We calculated the band gaps of 7 crystals that contain calcium. The method was LDA, and the program was VASP. The results are in the table. The geometries came from an earlier relaxation with r2SCAN. Unlike the other columns, the mean atomic mass was not computed. It was derived from the formula.

| crystal | structure | band gap (eV) | mean atomic mass (u) |
|---|---|---|---|
| Ba3CaNb2O9 | P6_3/mmc | 3.14 | 52.1 |
| CaGeO3 | R-3 | 3.95 | 32.1 |
| Ca2MgSe3 | Cc | 2.71 | 56.9 |
| Ca2SiO4 | P6_3mc | 3.12 | 24.6 |
| CaCuAuSn2 | P2/m | 0.00 | 107.6 |
| CaB6 | Pm-3m | 0.00 | 15.0 |
| Ca3N2 | R-3c | 0.81 | 29.6 |

The mean band gap was 3.40 eV for the 3 crystals that contain oxygen. It was 0.88 eV for all other crystals. Band gap and mean atomic mass showed no clear relation in this table.